The table below holds calculated values of mean nearest-neighbour distance, minimum direct gap, density and formation energy for 10 crystals that contain zirconium. All of them come from PBE+D3(BJ) runs in VASP 6.6.1.

| crystal | mean nearest-neighbour distance (Å) | minimum direct gap (eV) | density (g/cm³) | formation energy (eV/atom) |
|---|---|---|---|---|
| Zr2Br5Cl3 (P1) | 2.49 | 2.818 | 3.7 | -1.739 |
| Zr5SeS9 (P3m1) | 2.57 | 0.990 | 4.1 | -1.629 |
| Zr4SeS7 (P3m1) | 2.57 | 0.994 | 4.2 | -1.621 |
| ZrSn4S10 (P-3m1) | 2.58 | 1.431 | 4.4 | -0.756 |
| Zr4Se3S5 (Pm) | 2.55 | 0.454 | 4.7 | -1.371 |
| ZrO2 (CdI2 type) | 2.12 | 4.392 | 4.8 | -3.242 |
| Zr2Hf3S10 (C2/m) | 2.54 | 0.916 | 5.3 | -1.682 |
| ZrHf3Se4S4 (P3m1) | 2.58 | 0.629 | 6.5 | -1.512 |
| ZrHfO4 (P-3m1) | 2.11 | 4.425 | 6.6 | -3.299 |
| ZrPtSe2S2 (Pm) | 2.49 | 0.638 | 6.7 | -0.888 |

The minimum direct gap ranges from 0.454 eV for Zr4Se3S5 to 4.425 eV for ZrHfO4. The minimum direct gap and the formation energy largely move in opposite directions. ZrSn4S10 breaks the pattern relative to Zr2Hf3S10. Its minimum direct gap is larger (1.431 eV against 0.916 eV), and still its formation energy is higher (-0.756 eV/atom against -1.682 eV/atom). We split the table: the 7 crystals that contain sulfur average 0.865 eV in minimum direct gap, the others 3.878 eV.